## Table of formation energy and band gap, crystals of space group P2_1 that contain nitrogen

The table lists formation energy and band gap for 7 crystals of space group P2_1 that contain nitrogen, calculated with PBE in SIESTA.

```
crystal    formation energy (eV/atom)  band gap (eV)
AlInAsN3                        -0.20            1.2
AlGaInN3                        -0.70            1.6
AlInBN3                         -0.80            2.3
Mg2SiSnN4                       -0.83            2.2
Mg2SiGeN4                       -0.96            3.3
YAlInN3                         -1.07            2.0
ScAlInN3                        -1.13            2.4
```

Formation energy and band gap tend to move in opposite directions: where formation energy is higher, band gap is usually smaller. AlInBN3 and YAlInN3 go against this tendency. AlInBN3 has the higher formation energy (-0.80 eV/atom against -1.07 eV/atom), yet its band gap is larger: 2.3 eV against 2.0 eV. At the top of the band gap range is Mg2SiGeN4 with 3.3 eV. At the bottom is AlInAsN3 with 1.2 eV.